Films with (001) faces that contain oxygen: minimum direct gap and ionisation energy

The following table holds calculated minimum direct gap and ionisation energy for 12 films with (001) faces that contain oxygen. We run all calculations with PW91 in GPAW 26.7.0. We relax the crystal structures with PBEsol before these calculations.

| crystal | crystal structure | film | minimum direct gap (eV) | ionisation energy (eV) |
|---|---|---|---|---|
| Li2HIO(001) | Pnma | 6.5 Å | 3.97 | 6.0 |
| MgZr2O5(001) | Cmcm | 15.6 Å | 3.85 | 5.4 |
| SiO2(001) | P4_32_12 | 9.1 Å | 3.45 | 7.7 |
| Si2Te3O10(001) | – | 9 Å, Si at the surface | 3.38 | 6.4 |
| TiO2(001) | – | 9 Å, O at the surface | 2.85 | 6.7 |
| TeO2(001) | – | 9 Å, Te at the surface | 2.65 | 5.3 |
| Te3Se2O10(001) | – | 9 Å, Se at the surface | 2.57 | 6.2 |
| ZnO(001) | rock salt | 10.7 Å | 2.31 | 5.1 |
| ZrTiO4(001) | P2/c | 12.7 Å | 2.27 | 6.1 |
| Ti2SO3(001) | – | 9 Å, S at the surface | 2.18 | 7.2 |
| Ti2SeO3(001) | – | 9 Å, Se at the surface | 1.88 | 6.7 |
| SnO2(001) | rutile | 4.8 Å | 0.83 | 6.3 |

At the top of the range for ionisation energy stands SiO2(001) with 7.7 eV. At the bottom stands ZnO(001) with 5.1 eV. Across the table, minimum direct gap and ionisation energy vary without a clear pattern between them.